Crystals with the cubic perovskite structure: lattice parameter a and minimum direct gap

For 12 crystals with the cubic perovskite structure, the lattice parameter a and minimum direct gap were calculated with PBE in SIESTA and are given in the table.

<table>
<tr><th>crystal</th><th>a (Å)</th><th>minimum direct gap (eV)</th></tr>
<tr><td>LiNbO3</td><td>3.9619</td><td>2.42</td></tr>
<tr><td>NaNbO3</td><td>3.9786</td><td>2.34</td></tr>
<tr><td>AgNbO3</td><td>3.9997</td><td>1.54</td></tr>
<tr><td>KTaO3</td><td>4.0211</td><td>2.74</td></tr>
<tr><td>KNbO3</td><td>4.0324</td><td>2.09</td></tr>
<tr><td>CaSnO3</td><td>4.0931</td><td>1.73</td></tr>
<tr><td>CaZrO3</td><td>4.1378</td><td>3.59</td></tr>
<tr><td>HfPbO3</td><td>4.1582</td><td>2.44</td></tr>
<tr><td>CsCdF3</td><td>4.5518</td><td>4.11</td></tr>
<tr><td>CsCaF3</td><td>4.5734</td><td>6.99</td></tr>
<tr><td>CsSrF3</td><td>4.8142</td><td>6.27</td></tr>
<tr><td>CsPbF3</td><td>4.9021</td><td>2.96</td></tr>
</table>

A lattice parameter a of 4.9021 Å is calculated for CsPbF3, the largest value in the table. The smallest, 3.9619 Å, belongs to LiNbO3. The minimum direct gap mostly increases along with the lattice parameter a. This does not hold for CaSnO3 and LiNbO3. The lattice parameter a of CaSnO3 is larger, 4.0931 Å against 3.9619 Å, while its minimum direct gap is smaller, 1.73 eV against 2.42 eV.